**Calculated Fermi velocity and density of states near the Fermi level for crystals with the fluorite structure**

We calculated Fermi velocity and density of states near the Fermi level for 9 crystals with the fluorite structure with LDA in GPAW 26.7.0, and the results are collected in the table below. Unlike the other columns, mean atomic mass follows from the chemical formula alone.

```
crystal  mean Fermi velocity (×10⁵ m/s)  DOS within 0.2 eV of the Fermi level (states/eV per atom)  mean atomic mass (u)
NiSi2                              6.69                                                        0.3                    38
RhO2                               4.49                                                        0.5                    45
MnSi2                              3.46                                                        1.1                    37
PtGe2                              7.41                                                        0.4                   113
PtSi2                              6.52                                                        0.3                    84
IrMo2                              3.85                                                        1.0                   128
VO2                                1.51                                                        0.6                    28
PdSi2                              7.73                                                        0.3                    54
SiPb2                              8.23                                                        0.4                   147
```

In most cases a higher density of states near the Fermi level goes along with a lower Fermi velocity. Compare SiPb2 with NiSi2: SiPb2 has the higher density of states near the Fermi level, 0.4 states/eV per atom against 0.3 states/eV per atom, and still its Fermi velocity is higher, 8.23 ×10⁵ m/s against 6.69 ×10⁵ m/s.